## Crystals that contain cobalt and their band gap on the k-point mesh and formation energy

We ran PBE+U calculations in VASP 6.6.1 on 10 crystals that contain cobalt, and what you see in the table are the resulting band gap on the k-point mesh and formation energy. Zero stands for any gap under 0.1 eV.

| crystal | structure | gap on the k-point mesh (eV) | formation energy (eV/atom) |
|---|---|---|---|
| RbZrCoF7 | Cmcm | 3.2 | -3.402 |
| CsZrCoF7 | Cmcm | 3.2 | -3.390 |
| NaFeCoF6 | P4_2nm | 2.6 | -2.662 |
| NbInCo2O6 | P1 | 2.1 | -2.058 |
| Ba4Co2O7 | Cmce | 1.7 | -2.392 |
| RbTl2CoO3 | Pmmn | 1.4 | -1.145 |
| BaLa2Co2O7 | Cmcm | 0.9 | -2.705 |
| GaCoO3 | Cmcm | 0.8 | -1.666 |
| CrCoCuF6 | P4_2nm | 0.3 | -2.377 |
| CrCoAgO4 | Imma | 0.0 | -1.238 |

Take the 6 crystals that contain oxygen. Their mean band gap on the k-point mesh is 1.1 eV. For the remaining crystals it's 2.3 eV. If you sort by band gap on the k-point mesh, the formation energy mostly goes down, so a larger band gap on the k-point mesh tends to come with a lower formation energy. Against the trend, NbInCo2O6 has a larger band gap on the k-point mesh than BaLa2Co2O7, 2.1 eV against 0.9 eV, and a formation energy that is higher, -2.058 eV/atom against -2.705 eV/atom. There is another exception in RbTl2CoO3 and CrCoCuF6. Of the two, RbTl2CoO3 has the larger band gap on the k-point mesh, 1.4 eV against 0.3 eV, yet its formation energy is higher than that of CrCoCuF6: -1.145 eV/atom compared with -2.377 eV/atom.